Listed here are 10 crystals of space group P4mm that contain oxygen and their degree of spin polarisation near the Fermi level, mean nearest-neighbour distance and density of states near the Fermi level, each value calculated by VASP 6.6.1 with PBE.

| crystal | degree of spin polarisation (%) | mean nearest-neighbour distance (Å) | DOS within 0.2 eV of the Fermi level (states/eV per atom) |
|---|---|---|---|
| BaYFeCuO5 | 11.30 | 2.0850 | 0.2 |
| VBiO3 | 83.89 | 2.0302 | 0.4 |
| InNiO3 | 19.69 | 1.9519 | 0.3 |
| CoIrBi2O6 | 66.84 | 2.0591 | 0.7 |
| MnBiO3 | 79.39 | 2.0399 | 0.2 |
| Fe2SeI2O | 35.04 | 2.4450 | 0.9 |
| MnBiSO2 | 100.00 | 2.1480 | 0.1 |
| CdCu2SnO4 | 9.46 | 2.0382 | 0.3 |
| FeIrBi2O6 | 41.44 | 2.0621 | 0.4 |
| Mg2ZnCuO4 | 47.22 | 2.1157 | 0.2 |

Of all entries, Fe2SeI2O has the largest mean nearest-neighbour distance, 2.4450 Å, and InNiO3 the smallest mean nearest-neighbour distance, 1.9519 Å. Mean nearest-neighbour distance and degree of spin polarisation near the Fermi level are not clearly related here. Mean nearest-neighbour distance is almost the same for MnBiO3 and CdCu2SnO4, 2.0399 Å and 2.0382 Å, while degree of spin polarisation near the Fermi level differs clearly: 79.39 % against 9.46 %.